A table of defect formation energy and gap between filled and empty levels for point defects in crystals that contain zinc

This table summarizes defect formation energy and gap between filled and empty levels of 9 point defects in crystals that contain zinc, as computed at the PBE level with Quantum ESPRESSO.

| crystal | crystal structure | defect | defect formation energy (eV) | gap between filled and empty levels (eV) |
|---|---|---|---|---|
| Sc2ZnS4 | spinel | Sc interstitial, cell of 29 atoms | -1.0 | 0.0 |
| Zn4CdTeS4 | R3m | Cu interstitial, cell of 31 atoms | 2.1 | 0.0 |
| ZnAl4CdO8 | F-43m | H interstitial, cell of 29 atoms | 2.9 | 0.0 |
| MgZn7O8 | Pm | O vacancy (site 4 of 8), cell of 31 atoms | 3.7 | 1.1 |
| Mg2Zn3O5 | R3m | Zn-on-Mg antisite (site 2 of 2), cell of 30 atoms | 2.3 | 1.2 |
| Zn2GeSnO6 | R3 | Zn-on-Ge antisite, cell of 40 atoms | 4.0 | 0.0 |
| ZnSiN2 | R3m | N vacancy (next to 3 Si and 1 Zn), cell of 27 atoms | 4.5 | 0.0 |
| Mg2Zn3CdO6 | P3m1 | O vacancy (site 4 of 6), cell of 35 atoms | 3.7 | 0.7 |
| MgZnCdO3 | P3m1 | Mg vacancy, cell of 23 atoms | 7.9 | 0.0 |

Across the set, defect formation energy spans -1.0 eV (the Sc interstitial in Sc2ZnS4) to 7.9 eV (the Mg vacancy in MgZnCdO3). Across these crystals, gap between filled and empty levels does not follow defect formation energy in any evident way. A mean defect formation energy of 4.1 eV is found for the 6 crystals that contain oxygen. The remaining crystals average 1.9 eV.

All defects are neutral, and their energies refer to atoms exchanged with the pure elements.